# Maximum atomic spin moment and formation energy of crystals of three elements

This entry lists 14 crystals of three elements together with their maximum atomic spin moment and formation energy, which I obtained from PBEsol calculations in VASP.

| crystal | structure | max. spin moment of an atom (μB) | formation energy (eV/atom) |
|---|---|---|---|
| Ni2Rh3Ru | C2/m | 0.2 | 0.08 |
| HfAlCo2 | P4/mmm | 0.2 | -0.53 |
| LiMg14Ti | Amm2 | 0.6 | 0.05 |
| FeCoSn2 | P2/m | 1.6 | -0.10 |
| Co9CuAg2 | Pm | 1.6 | 0.20 |
| Co3Ni4Pt | P2/m | 1.7 | -0.03 |
| Co4NiPd3 | Amm2 | 1.8 | 0.07 |
| CoNiPd2 | Cm | 1.9 | 0.05 |
| CoNiPt4 | P4/mmm | 2.0 | -0.08 |
| CoNiPt6 | P4/mmm | 2.0 | -0.06 |
| CrNF | Cmmm | 2.5 | -1.04 |
| Ca2Mn3O8 | C2/m | 2.8 | -2.30 |
| FeSbO4 | I-4m2 | 3.7 | -1.39 |
| Eu3Sb5O12 | I-43m | 6.1 | -2.09 |

I get a mean maximum atomic spin moment of 4.2 μB for the 3 crystals that contain oxygen and 1.5 μB for the remaining ones. Crystals with a higher formation energy mostly have a smaller maximum atomic spin moment, though not without exceptions. Co4NiPd3 does not fit this: its formation energy is higher than that of HfAlCo2 (0.07 eV/atom against -0.53 eV/atom), yet its maximum atomic spin moment is larger (1.8 μB against 0.2 μB).